**Computed formation energy, volume per atom and maximum atomic spin moment for a set of crystals that contain nickel**

For 15 crystals that contain nickel, the formation energy, volume per atom and maximum atomic spin moment listed here were calculated with PBE, using VASP.

| crystal | formation energy (eV/atom) | volume per atom (Å³) | max. spin moment of an atom (μB) |
|---|---|---|---|
| MgNi2O4 (spinel) | −1.33 | 10.17 | 0.8 |
| HfCrNi2B2 (P-62m) | −0.47 | 10.65 | 1.2 |
| Al4Ni12C (P4/mmm) | −0.37 | 11.10 | 0.1 |
| MnFe2Ni3P2 (C2) | −0.40 | 11.18 | 2.3 |
| NaNi3C (P6/mmm) | 0.14 | 11.37 | 0.0 |
| Co3NiRu4 (P4/mmm) | 0.31 | 12.49 | 1.4 |
| Mn2Fe2Ni7Pt5 (I-42m) | −0.22 | 12.96 | 3.6 |
| FeNiSi4 (P4/mmm) | −0.37 | 13.05 | 0.0 |
| Cd3Ni2Ru2B2 (P4/mmm) | 0.04 | 13.26 | 0.0 |
| Mn2Ni3Sb (P-3m1) | −0.07 | 13.41 | 3.6 |
| La2Ni5B2 (R-3m) | −0.37 | 13.53 | 0.0 |
| Ni3AuSi6 (R-3m) | −0.33 | 13.98 | 0.0 |
| Ti2Ta2Ni2B (I-4m2) | −0.34 | 14.10 | 0.0 |
| La2Ni12As7 (P-6) | −0.53 | 14.39 | 0.0 |
| Zr3Ga3Ni2Pt (P-62c) | −0.74 | 16.58 | 0.0 |

No clear connection between the maximum atomic spin moment and the formation energy appears in these data. Across the table, the formation energy is highest for Co3NiRu4 (0.31 eV/atom) and lowest for MgNi2O4 (−1.33 eV/atom).